# Calculated work function and maximum atomic spin moment for films with (110) faces that contain palladium

This table collects calculated work function and maximum atomic spin moment for 17 films with (110) faces that contain palladium. The method throughout is PBEsol, and the program is VASP.

| crystal | crystal structure | film | work function (eV) | max. spin moment of an atom (μB) |
|---|---|---|---|---|
| NiAuPd2(110) | – | 8 Å, Au at the surface | 5.361 | 0.78 |
| Ni3Pd(110) | Pmmm | 6.2 Å | 5.180 | 0.79 |
| Co4PdIr(110) | – | 7 Å, Ir at the surface | 5.113 | 1.84 |
| CoPd(110) | Pmmm | 8.5 Å | 5.085 | 1.92 |
| CoNi2Pd2(110) | I4mm | 7.4 Å | 5.004 | 1.97 |
| CoNiPd2(110) | – | 8 Å, Co at the surface | 4.992 | 2.08 |
| Co2Pd(110) | I4/mmm | 9.2 Å | 4.912 | 1.91 |
| MnCoNiPd(110) | Pmm2 | 8.5 Å | 4.849 | 3.74 |
| Fe2CoPd(110) | P4/mmm | 7.6 Å | 4.779 | 2.95 |
| FePd(110) | P4/mmm | 3.8 Å | 4.752 | 3.03 |
| Co4CuPd(110) | – | 7 Å, Cu at the surface | 4.738 | 1.85 |
| InNi6Pd(110) | – | 8 Å, In at the surface | 4.718 | 0.59 |
| MnFeNiPd(110) | Pmm2 | 8.5 Å | 4.669 | 3.79 |
| Mn2CoPd(110) | P4/mmm | 8.3 Å | 4.646 | 3.68 |
| Mn2NiPd(110) | P4/mmm | 8.1 Å | 4.620 | 3.86 |
| MnFePdSi(110) | F-43m | 4.1 Å | 4.602 | 3.56 |
| LiMnPd2(110) | Heusler | 6.4 Å | 4.317 | 3.99 |

Of the crystals listed, NiAuPd2(110) has the largest work function, at 5.361 eV, and LiMnPd2(110) has the smallest work function, at 4.317 eV. As a rule, crystals with a larger work function have a smaller maximum atomic spin moment, though the tendency is not strict. One exception is CoNi2Pd2(110). Its work function is larger than that of InNi6Pd(110) (5.004 eV against 4.718 eV), yet its maximum atomic spin moment is larger (1.97 μB against 0.59 μB). FePd(110) and InNi6Pd(110) have nearly the same work function (4.752 eV and 4.718 eV), but clearly different maximum atomic spin moments: 3.03 μB and 0.59 μB.